## Films with (100) faces: electron affinity, minimum direct gap and ionisation energy

Calculations with PBE0@PBE, performed in GPAW 26.7.0, yield the electron affinity, minimum direct gap and ionisation energy of the 9 films with (100) faces listed below. The crystal structures had previously been relaxed with LDA.

\begin{tabular}{lrrrrr}
\hline
crystal & crystal structure & film & electron affinity (eV) & minimum direct gap (eV) & ionisation energy (eV) \\
\hline
ZrHfO4(100) & Pmmn & 5.3 Å & 1.070 & 4.993 & 6.05 \\
LiAgS(100) & Cmcm & 9.0 Å & 2.500 & 3.711 & 6.17 \\
Ga2InAs3(100) & Imm2 & 4.1 Å & 3.019 & 3.041 & 5.90 \\
Li2Bi2Se3S(100) & Imm2 & 14.0 Å & 3.665 & 1.861 & 5.48 \\
InHO2(100) & Pmn2\_1 & 4.9 Å & 3.751 & 4.000 & 7.75 \\
ZnO(100) & P4\_2/mnm & 11.1 Å & 3.976 & 3.546 & 7.52 \\
SiGeO4(100) & Pmn2\_1 & 5.5 Å & 4.062 & 5.767 & 9.80 \\
ZnHgF4(100) & Cmmm & 14.0 Å & 5.643 & 4.332 & 9.95 \\
HfGeO4(100) & Cmmm & 9.7 Å & 6.003 & 3.303 & 9.31 \\
\hline
\end{tabular}

With respect to the electron affinity, the extremes are HfGeO4(100) at 6.003 eV and ZrHfO4(100) at 1.070 eV. The electron affinity and the ionisation energy tend to rise together across the table. A counterexample is provided by Li2Bi2Se3S(100) and ZrHfO4(100). The electron affinity is 3.665 eV for Li2Bi2Se3S(100) and 1.070 eV for ZrHfO4(100), so that of Li2Bi2Se3S(100) is larger. The ionisation energy is 5.48 eV for Li2Bi2Se3S(100) and 6.05 eV for ZrHfO4(100), so that of Li2Bi2Se3S(100) is lower.